Change in volume per atom and distance to the site's neighbours across point defects in crystals that contain tellurium

We run LDA calculations in CP2K on 14 point defects in crystals that contain tellurium and collect their change in volume per atom and distance to the site's neighbours in the table below.

```
crystal	crystal structure	defect	change in volume (%)	mean distance to neighbours (Å)
CdHg2Te2Se	P3m1	N-doped, cell of 24 atoms	-5.09	2.18
Al4TeSeS2	P3m1	Zn-doped, cell of 32 atoms	-1.76	2.39
GaAgTe2	I-42d	6.25% As	-1.56	2.46
Mo2TeSe3	P3m1	As-doped, −1.5% biaxial strain in the (0001) plane, cell of 54 atoms	-0.99	2.53
HgTe	zinc blende	6.25% As	-1.72	2.55
Te	P3_121	P-doped, cell of 27 atoms	-2.10	2.60
PbSb2Te4	R-3m	P-doped, cell of 28 atoms	-2.41	2.66
GeBi2Te4	R-3m	P-doped, cell of 28 atoms	-2.52	2.72
ZnTe	wurtzite	Mg-doped, cell of 36 atoms	1.07	2.74
Mo2Te2SeS	P3m1	25% Sb	-1.06	2.82
Sb2Te2Se	P-1	As-doped, cell of 30 atoms	-0.89	2.92
Sb4Te3Se3	P1	Bi-doped, cell of 30 atoms	-0.64	3.07
GeBi2Sb2Te7	P3m1	Sn-doped, cell of 36 atoms	-0.69	3.10
BiTe	P-3m1	Br-doped, cell of 36 atoms	0.14	3.13
```

The table shows a clear tendency. Crystals whose distance to the site's neighbours is larger mostly have a change in volume per atom that is larger too. P-doped GeBi2Te4 breaks this: its distance to the site's neighbours is 2.72 Å against 2.46 Å for GaAgTe2 with 6.25% As, so it has the larger distance to the site's neighbours, yet its change in volume per atom of -2.52 % is smaller than the -1.56 % of GaAgTe2 with 6.25% As. For P-doped GeBi2Te4 we find a distance to the site's neighbours of 2.72 Å and a change in volume per atom of -2.52 %. For Mg-doped ZnTe the distance to the site's neighbours is about the same, 2.74 Å, but the change in volume per atom is clearly different, 1.07 %.